# Results for point defects in crystals that contain aluminium: change in volume per atom and maximum gap near the Fermi level

The table lists 12 point defects in crystals that contain aluminium with their change in volume per atom and maximum gap near the Fermi level. All values were calculated with r2SCAN in VASP 6.6.1.

```
crystal,crystal structure,defect,change in volume (%),max. gap near the Fermi level (eV)
KAlSiO4,P6_3,12.5% N,2.3,3.9
Ga3AlN4,P-43m,"B-doped, cell of 32 atoms",-3.1,2.8
Al2CdSe4,I-4,"Ga-doped, cell of 35 atoms",0.0,2.6
Al5GaN6,R3,16.7% C,3.1,2.5
Al4As3P,Amm2,"Te-doped, cell of 32 atoms",1.9,1.7
AlAs,zinc blende,"Se-doped, cell of 32 atoms",-0.2,1.7
Al3GaSb4,R3m,"Ge-doped, cell of 32 atoms",-1.4,0.9
InAlN2,Pmn2_1,12.5% O,1.3,0.8
Al2GaIn2Sb5,Imm2,10% Sn,0.0,0.7
Al4PN3,Pm,"Si-doped, cell of 32 atoms",4.9,0.6
LiZrAlPd,F-43m,"Mg-doped, cell of 32 atoms",1.3,0.6
Al2GaSb3,P3m1,"Si-doped, cell of 36 atoms",0.2,0.4
```

At the top of the range in change in volume per atom is Si-doped Al4PN3, with 4.9 %. At the bottom is B-doped Ga3AlN4, with -3.1 %. Across these crystals, the maximum gap near the Fermi level says little about the change in volume per atom. The 5 crystals that contain gallium have a mean change in volume per atom of -0.2 %. The others have a mean of 1.6 %.